### Data for crystals that contain caesium: effective hole mass, elastic constant C12, Debye temperature and volume per atom

This table contains calculated effective hole mass, elastic constant C12, Debye temperature and volume per atom for 8 crystals that contain caesium. Method: PBEsol. Code: VASP 6.6.1.

```
crystal	structure	hole mass (mₑ)	C12 (GPa)	elastic Debye temperature (K)	volume per atom (Å³)
CsCdCl3	cubic perovskite	0.57	21.3	216.9	28.26
CsF	rock salt	1.81	13.9	169.4	26.43
CsCd4P3	P4/mmm	0.20	18.8	203.0	25.23
Cs3RbBr4	Im-3m	1.33	8.0	144.8	37.37
CsMg4P3	P4/mmm	1.25	16.0	317.1	24.60
Cs5Sr2Sb3	I4/mmm	0.59	10.8	131.6	46.76
CsAuI3	I4/mmm	0.15	18.5	98.2	39.56
Cs2TeBr6	Fm-3m	1.50	8.3	120.2	35.66
```

The table shows a broad inverse relation between elastic constant C12 and effective hole mass: a higher elastic constant C12 usually accompanies a smaller effective hole mass. An exception is CsCdCl3: its elastic constant C12 is higher than that of CsAuI3 (21.3 GPa against 18.5 GPa), yet its effective hole mass is larger (0.57 mₑ against 0.15 mₑ). The elastic constant C12 ranges from 8.0 GPa for Cs3RbBr4 to 21.3 GPa for CsCdCl3.